A comparison of band gaps in crystals that contain tellurium

The table below lists the band gaps of 13 crystals that contain tellurium, calculated with WC in FLEUR. The calculations were performed on structures that had been relaxed with HSE06 beforehand. It should be added that the mean atomic mass follows from the formula alone and is not an outcome of the calculations.

```
crystal     structure  band gap (eV)  mean atomic mass (u)
HgPbTe2         P-4m2          0.000                   166
ZnTe           P6_422          0.285                    96
SnPb5Te6         C2/m          0.459                   160
CdTe         wurtzite          0.562                   120
PbTe        rock salt          0.710                   167
Al2HgTe4        P-42m          0.757                   109
ZnTe         wurtzite          1.058                    96
Mg3HgTe4        P-43m          1.102                    98
MgCdTe2         P-4m2          1.326                    98
Mg3CdTe4        P-43m          1.726                    87
LiAl2AgTe4        I-4          1.756                    85
Mg4Te3S            Cm          1.799                    64
Ca5TeSe4         I4/m          1.843                    64
```

In the majority of cases, the crystals of higher mean atomic mass are those of smaller band gap. An exception is Al2HgTe4. Its mean atomic mass (109 u) is higher than that of ZnTe (P6_422) (96 u), yet its band gap, 0.757 eV, is larger than the 0.285 eV of ZnTe (P6_422). Of the crystals in the table, 3 contain lead. Their band gap averages 0.390 eV, against 1.221 eV for the others. The largest band gap in the table belongs to Ca5TeSe4, with 1.843 eV. At the other end of the range lies HgPbTe2, with 0.000 eV.